Calculated maximum atomic spin moment and Fermi velocity for crystals with the rock-salt structure

This table reports the maximum atomic spin moment and Fermi velocity of 12 crystals with the rock-salt structure, calculated with LDA using PySCF. Prior to computing the properties, each structure was relaxed with PBEsol.

```
crystal  max. spin moment of an atom (μB)  mean Fermi velocity (×10⁵ m/s)
HoBi                                 3.84                           0.276
HoSb                                 3.86                           0.286
PrAs                                 2.24                           0.320
HoAs                                 3.85                           0.342
DyP                                  5.10                           0.399
CeSb                                 1.10                           0.458
PrN                                  2.24                           0.498
CeP                                  1.02                           0.582
TmN                                  1.78                           1.078
TbSe                                 6.35                           1.497
FeO                                  3.69                           3.216
GdBi                                 7.04                           7.239
```

At the upper end of the range of Fermi velocity lies GdBi with 7.239 ×10⁵ m/s, and at the lower end HoBi with 0.276 ×10⁵ m/s. For these entries, knowing the maximum atomic spin moment does not allow the Fermi velocity to be judged in any clear way. Going down the group of the exchanged element, the Fermi velocity drops with every step (HoAs 0.342 ×10⁵ m/s, HoSb 0.286 ×10⁵ m/s, HoBi 0.276 ×10⁵ m/s).